Here we turn to 14 antimony-doped crystals that contain sulfur. Their distance to the site's neighbours, substitution energy and change in volume per atom, as calculated with PBE in the unnamed plane-wave code, are listed in the table that follows.

```
crystal	crystal structure	defect	mean distance to neighbours (Å)	substitution energy (eV)	change in volume (%)
Zn3Cd8HgSe10S2	P1	Sb-doped, cell of 24 atoms	2.701	1.9	1.651
Zn3CdSeS3	Cm	Sb-doped, +1.6% biaxial strain in the (001) plane, cell of 32 atoms	2.618	2.3	1.189
Mg3TeS2	P3m1	Sb-doped, cell of 24 atoms	3.001	3.3	2.355
Pb6Te2SeS3	P2/m	Sb-doped, cell of 24 atoms	2.938	1.3	-0.120
Zn2Cd2SiGeS8	C2/m	Sb-doped, cell of 56 atoms	2.646	0.2	1.220
SnS2	Fd-3m	Sb-doped, cell of 24 atoms	2.666	0.9	0.403
Ag2S	Cmcm	Sb-doped, cell of 24 atoms	2.720	1.2	2.947
AlAgSeS	R3m	Sb-doped, +3% biaxial strain in the (0001) plane, cell of 28 atoms	2.716	1.0	1.321
HgS	P6_3mc	Sb-doped, cell of 36 atoms	2.678	0.9	1.869
Cd2Hg2SeS3	R3m	Sb-doped, cell of 32 atoms	2.719	1.1	2.062
AlInHgSe2S2	C2	Sb-doped, cell of 35 atoms	2.753	1.5	1.929
Mg2Zn3SnSe3S3	P31m	Sb-doped, cell of 36 atoms	2.696	2.1	0.219
FeCu2GeS4	I-42m	Sb-doped, cell of 32 atoms	2.550	1.1	2.161
Zn6SeS5	Cm	Sb-doped, cell of 24 atoms	2.569	3.0	3.445
```

The substitution energy ranges from 0.2 eV for Sb-doped Zn2Cd2SiGeS8 up to 3.3 eV for Sb-doped Mg3TeS2. In this table, the change in volume per atom and the substitution energy show no clear relation to each other.

Here the defects are neutral, and any atoms added or removed are exchanged with the pure elements when computing their energies.